**Calculated net spin moment per atom and Fermi velocity of crystals with the Heusler structure that contain silicon**

The table lists the net spin moment per atom and Fermi velocity of 7 crystals with the Heusler structure that contain silicon, calculated with r2SCAN in VASP 6.6.1. The crystal structures were relaxed beforehand with PBEsol. No calculation is needed for the mean atomic mass, which is determined by the formula.

| crystal | net moment per atom (μB) | mean atomic mass (u) | mean Fermi velocity (×10⁵ m/s) |
|---|---|---|---|
| Co2WSi | 0.977 | 82 | 3.7 |
| FeRu2Si | 1.019 | 72 | 4.2 |
| Co2MoSi | 0.988 | 60 | 3.3 |
| FeCo2Si | 1.491 | 50 | 8.0 |
| CrCo2Si | 1.000 | 49 | 2.4 |
| VCo2Si | 0.750 | 49 | 2.4 |
| MnFe2Si | 0.750 | 49 | 1.5 |

Crystals with a higher Fermi velocity generally have a larger net spin moment per atom as well, though not without exception. Co2WSi and CrCo2Si run against this trend. The Fermi velocity of Co2WSi is higher (3.7 ×10⁵ m/s versus 2.4 ×10⁵ m/s), while its net spin moment per atom is smaller (0.977 μB versus 1.000 μB).